## Table of mean nearest-neighbour distance, density and formation energy for crystals of two elements

Using UPET 0.3.1 with PET-OMAD-S, we calculated the mean nearest-neighbour distance, density and formation energy of 7 crystals of two elements. Here are the numbers. The mean atomic mass needs no calculation of this kind, since the formula fixes it.

| crystal | structure | mean nearest-neighbour distance (Å) | density (g/cm³) | formation energy (eV/atom) | mean atomic mass (u) |
|---|---|---|---|---|---|
| Ir3W | P6_3/mmc | 2.703 | 22.1 | -0.3584 | 190.12 |
| Ta3Ge5 | P4/mmm | 2.785 | 11.4 | 0.1266 | 113.25 |
| Zn3Au | Cu3Au type | 2.738 | 11.2 | -0.1589 | 98.28 |
| WS2 | rutile | 2.355 | 7.6 | -0.5028 | 82.65 |
| Zn3As2 | Pn-3m | 2.531 | 5.8 | 0.0613 | 69.20 |
| BaC2 | R-3m | 1.847 | 4.8 | 0.1952 | 53.78 |
| V2B | CdI2 type | 2.090 | 5.6 | -0.2132 | 37.56 |

- Of all the crystals listed, Ta3Ge5 has the largest mean nearest-neighbour distance at 2.785 Å, while BaC2 has the smallest at 1.847 Å.
- Crystals with a larger mean nearest-neighbour distance tend to have a higher density as well, though not in every case.
- The trend does not hold for Ta3Ge5 and Ir3W. The mean nearest-neighbour distance is 2.785 Å for Ta3Ge5 and 2.703 Å for Ir3W, while the density is 11.4 g/cm³ for Ta3Ge5, which is lower than the 22.1 g/cm³ of Ir3W.
- With mean nearest-neighbour distances of 2.703 Å and 2.738 Å, Ir3W and Zn3Au are almost level, but the density separates them clearly: 22.1 g/cm³ against 11.2 g/cm³.